Here I collect 8 point defects in crystals that contain zirconium and give their distance to the site's neighbours and change in volume per atom, each calculated with PBEsol using the unnamed plane-wave code.

| crystal | crystal structure | defect | mean distance to neighbours (Å) | change in volume (%) |
|---|---|---|---|---|
| Zr3HfNb2N6 | P-6m2 | 16.7% Sn | 2.7808 | 3.98 |
| ZrTi3Si8 | Amm2 | 6.25% Ge | 2.5348 | 0.80 |
| ZrHfTi2Si8 | Cm | 25% Ta | 2.6873 | 0.50 |
| ZrTiSi2Ge2 | C2 | As-doped, cell of 36 atoms | 2.9630 | 0.38 |
| ZrPdAs | P-62m | Al-doped, cell of 27 atoms | 2.7128 | 0.17 |
| ZrO2 | I4_1/amd | Hf-doped, cell of 54 atoms | 2.0811 | -0.10 |
| Sc8ZrN6 | R-3 | 5.56% O | 2.2468 | -0.19 |
| ZrHfO4 | Pmmn | Ta-doped, cell of 48 atoms | 2.0075 | -0.33 |

I find the largest distance to the site's neighbours for As-doped ZrTiSi2Ge2, 2.9630 Å, and the smallest for Ta-doped ZrHfO4, 2.0075 Å. As a tendency, the change in volume per atom and the distance to the site's neighbours rise together in this table. ZrTi3Si8 with 6.25% Ge and As-doped ZrTiSi2Ge2 go against this: with 0.80 % against 0.38 %, ZrTi3Si8 with 6.25% Ge has the larger change in volume per atom, while its distance to the site's neighbours (2.5348 Å) is smaller than that of As-doped ZrTiSi2Ge2 (2.9630 Å).